This section reports the bulk modulus, density and maximum zone-centre phonon frequency without LO shift of 7 crystals of space group Cc. The values were computed at the PET-OMAD-S level using UPET.

| crystal | bulk modulus (GPa) | density (g/cm³) | max. phonon at Γ, no LO shift (cm⁻¹) |
|---|---|---|---|
| CuGe2As3 | 68.1 | 5.500 | 271 |
| GaInS3 | 25.4 | 3.918 | 381 |
| Al2S3 | 34.1 | 2.350 | 496 |
| SiS2 | 25.6 | 2.226 | 560 |
| AlGaInN3 | 167.5 | 5.727 | 686 |
| Mg2VInO6 | 100.8 | 4.333 | 821 |
| Si2PbN4 | 190.7 | 6.389 | 995 |

In general, the density rises with the bulk modulus, though not in every case. The tendency does not hold for Al2S3 and GaInS3: Al2S3 has the higher bulk modulus, 34.1 GPa against 25.4 GPa, but a lower density, 2.350 g/cm³ against 3.918 g/cm³. The density ranges from 2.226 g/cm³ for SiS2 to 6.389 g/cm³ for Si2PbN4.